### Computed band gap and formation energy for crystals that contain oxygen

The band gap and formation energy of 9 crystals that contain oxygen are given below. Each value is a calculated result. The calculations used r2SCAN+D4 in the unnamed code.

| crystal | structure | band gap (eV) | formation energy (eV/atom) |
|---|---|---|---|
| GaIn3Cd2O8 | R-3m | 1.646 | -1.7671 |
| Be4S3O | P-43m | 2.963 | -1.5413 |
| SrBi2O6 | P-31m | 1.798 | -1.5392 |
| In2O3 | P-4m2 | 0.000 | -1.5017 |
| GaInCu2O4 | P-6m2 | 0.804 | -1.3904 |
| Zn2AlAgS2O2 | Fmm2 | 0.631 | -1.3565 |
| CsTe2O6 | Fd-3m | 0.000 | -1.3238 |
| CsSe2O6 | Fd-3m | 0.000 | -0.7745 |
| CsS2O6 | Fd-3m | 0.000 | -0.7379 |

The formation energy ranges from -1.7671 eV/atom to -0.7379 eV/atom. The low end is GaIn3Cd2O8. The high end is CsS2O6. The band gap mostly falls as the formation energy grows. A few crystals may break this pattern. Compare Zn2AlAgS2O2 with In2O3. The formation energy is higher for Zn2AlAgS2O2, at -1.3565 eV/atom against -1.5017 eV/atom. The band gap of Zn2AlAgS2O2, 0.631 eV, is nevertheless larger than that of In2O3, 0.000 eV. In the series CsS2O6 -0.7379 eV/atom, CsSe2O6 -0.7745 eV/atom, CsTe2O6 -1.3238 eV/atom, one element moves down its group. The formation energy decreases every time. 3 crystals contain caesium. Their mean formation energy is -0.9454 eV/atom. The mean for the others is -1.5160 eV/atom. Calculations of this kind do not show whether all of these crystals can be made. Some exist only on paper.